A comparison of mean nearest-neighbour distance, surface energy and density of states near the Fermi level among films that contain copper

Here we give the mean nearest-neighbour distance, surface energy and density of states near the Fermi level for 12 films that contain copper. These are calculated values, obtained with r2SCAN in the unnamed plane-wave code.

```json
[
  {"crystal": "CoCuGe2(100)", "crystal structure": "Pmn2_1", "film": "3.5 Å", "mean nearest-neighbour distance (Å)": 2.34, "surface energy (J/m²)": 1.244, "DOS within 0.2 eV of the Fermi level (states/eV per atom)": 0.862},
  {"crystal": "NiCu(10-10)", "crystal structure": "R-3m", "film": "5.0 Å", "mean nearest-neighbour distance (Å)": 2.41, "surface energy (J/m²)": 2.281, "DOS within 0.2 eV of the Fermi level (states/eV per atom)": 1.233},
  {"crystal": "AlCu(100)", "crystal structure": "C2/m", "film": "18.9 Å", "mean nearest-neighbour distance (Å)": 2.45, "surface energy (J/m²)": 1.500, "DOS within 0.2 eV of the Fermi level (states/eV per atom)": 0.227},
  {"crystal": "Cu4Pd(010)", "crystal structure": "I4/m", "film": "3.7 Å", "mean nearest-neighbour distance (Å)": 2.48, "surface energy (J/m²)": 1.746, "DOS within 0.2 eV of the Fermi level (states/eV per atom)": 0.335},
  {"crystal": "Al2Cu(100)", "crystal structure": "I4/mcm", "film": "6.1 Å", "mean nearest-neighbour distance (Å)": 2.49, "surface energy (J/m²)": 1.417, "DOS within 0.2 eV of the Fermi level (states/eV per atom)": 0.413},
  {"crystal": "Cu2SiTe3(100)", "crystal structure": "Imm2", "film": "6.3 Å", "mean nearest-neighbour distance (Å)": 2.50, "surface energy (J/m²)": 0.309, "DOS within 0.2 eV of the Fermi level (states/eV per atom)": 0.826},
  {"crystal": "ZnCu(11-20)", "crystal structure": "R-3m", "film": "6.6 Å", "mean nearest-neighbour distance (Å)": 2.51, "surface energy (J/m²)": 1.484, "DOS within 0.2 eV of the Fermi level (states/eV per atom)": 0.367},
  {"crystal": "CoCuSn2(10-10)", "crystal structure": "P-3m1", "film": "13.8 Å", "mean nearest-neighbour distance (Å)": 2.52, "surface energy (J/m²)": 1.159, "DOS within 0.2 eV of the Fermi level (states/eV per atom)": 0.651},
  {"crystal": "Cu5Ir(100)", "crystal structure": "C2/m", "film": "18.8 Å", "mean nearest-neighbour distance (Å)": 2.53, "surface energy (J/m²)": 1.716, "DOS within 0.2 eV of the Fermi level (states/eV per atom)": 0.523},
  {"crystal": "ThCu2(10-11)", "crystal structure": "P6/mmm", "film": "10.1 Å", "mean nearest-neighbour distance (Å)": 2.63, "surface energy (J/m²)": 1.265, "DOS within 0.2 eV of the Fermi level (states/eV per atom)": 0.786},
  {"crystal": "Zr2Cu(001)", "crystal structure": "I4/mmm", "film": "5.5 Å", "mean nearest-neighbour distance (Å)": 2.76, "surface energy (J/m²)": 2.190, "DOS within 0.2 eV of the Fermi level (states/eV per atom)": 1.904},
  {"crystal": "BaCu(10-10)", "crystal structure": "P6_3/mmc", "film": "7.7 Å", "mean nearest-neighbour distance (Å)": 2.80, "surface energy (J/m²)": 0.620, "DOS within 0.2 eV of the Fermi level (states/eV per atom)": 0.720}
]
```

Of all the crystals in the table, Zr2Cu(001) has the highest density of states near the Fermi level (1.904 states/eV per atom) and AlCu(100) has the lowest density of states near the Fermi level (0.227 states/eV per atom). Set against the mean nearest-neighbour distance, the density of states near the Fermi level of these crystals shows no evident trend.